Log entry: shear modulus and volume per atom of crystals of space group Pm-3m

Table of shear modulus and volume per atom for 10 crystals of space group Pm-3m. The calculations were done in UPET with PET-OMat-S. The mean atomic mass is not a calculated result. It follows directly from the formula.

\begin{tabular}{lrrr}
\hline
crystal & mean atomic mass (u) & shear modulus (GPa) & volume per atom (Å³) \\
\hline
ScAl3N4 & 22.7 & 175 & 9.4 \\
MnIr3N & 129.1 & 75 & 13.6 \\
Sc3MnS4 & 39.8 & 42 & 17.6 \\
Sc3SnN & 53.5 & 67 & 17.8 \\
Sc3AlC & 34.8 & 80 & 18.4 \\
Al4TeS3 & 41.5 & 28 & 19.8 \\
Na8SeS3 & 29.9 & 14 & 24.4 \\
HgPb3S4 & 118.8 & 25 & 25.9 \\
La3AlC & 91.1 & 35 & 28.1 \\
La3AlGe & 103.3 & 24 & 37.5 \\
\hline
\end{tabular}

Of all crystals in the table, ScAl3N4 has the highest shear modulus (175 GPa) and Na8SeS3 the lowest shear modulus (14 GPa). In most cases the crystal with the higher shear modulus has the smaller volume per atom. Sc3AlC and Sc3MnS4 don't fit this. The shear modulus of Sc3AlC is higher (80 GPa vs. 42 GPa), but its volume per atom of 18.4 Å³ is larger than the 17.6 Å³ of Sc3MnS4. Likewise for La3AlC and Na8SeS3: with 35 GPa against 14 GPa, La3AlC has the higher shear modulus, yet La3AlC is the one whose volume per atom is larger (28.1 Å³ vs. 24.4 Å³). Splitting the table: the 3 crystals that contain nitrogen average 106 GPa in shear modulus, the rest 35 GPa.